# Point defects in crystals that contain scandium compared by maximum atomic spin moment and maximum gap near the Fermi level

The table lists maximum atomic spin moment and maximum gap near the Fermi level for 7 point defects in crystals that contain scandium, all calculated at the SCAN level with VASP. The crystal structures were relaxed beforehand with PBE.

| crystal | crystal structure | defect | max. spin moment of an atom (μB) | max. gap near the Fermi level (eV) |
|---|---|---|---|---|
| ScAlO3 | R32 | 16.7% F | 0.404 | 3.85 |
| ScAlGa2N4 | R3m | Ga vacancy (site 2 of 2), +0.8% biaxial strain in the (0001) plane, cell of 31 atoms | 0.381 | 1.28 |
| ScAlN2 | P3m1 | Ge-doped, cell of 36 atoms | 0.290 | 1.29 |
| Sc3In2N5 | C2/m | 11.1% Ti | 0.621 | 1.67 |
| Sc2FeBiO6 | R3 | Bi-on-Sc antisite (site 1 of 2), cell of 40 atoms | 4.089 | 1.43 |
| ScGaO3 | R-3 | Sn-doped, cell of 40 atoms | 0.342 | 2.74 |
| YScAlN3 | Pm | Al vacancy (6-fold site), cell of 23 atoms | 0.440 | 0.48 |

For these entries, maximum gap near the Fermi level and maximum atomic spin moment appear unrelated. At 4.089 μB, the maximum atomic spin moment of the Bi-on-Sc antisite in Sc2FeBiO6 is the largest in the set, while Ge-doped ScAlN2 sits at the bottom with 0.290 μB. Mean maximum atomic spin moment: 0.379 μB for the 4 crystals that contain aluminium, 1.684 μB for all others.